Entries: 8 crystals that contain oxygen. Columns: band gaps, as calculated with RPBE in GPAW. Structures were relaxed beforehand with PBEsol. The mean atomic mass follows directly from the formula and is not a calculated value.

\begin{tabular}{lrrr}
\hline
crystal & structure & band gap (eV) & mean atomic mass (u) \\
\hline
MnCoO3 & R-3 & 0.000 & 32.37 \\
CuScO2 & R-3m & 2.280 & 35.12 \\
HfWO5 & Pmm2 & 0.229 & 63.19 \\
LiNbSO2 & Cc & 0.768 & 32.78 \\
Mg4GaCuO6 & P2/m & 0.540 & 27.21 \\
TiSnPb2O6 & Pmm2 & 2.249 & 67.70 \\
LiAlO2 & R-3m & 6.539 & 16.48 \\
TiAl3O6 & R3 & 0.000 & 22.48 \\
\hline
\end{tabular}

No clear link between the mean atomic mass and the band gap is visible here.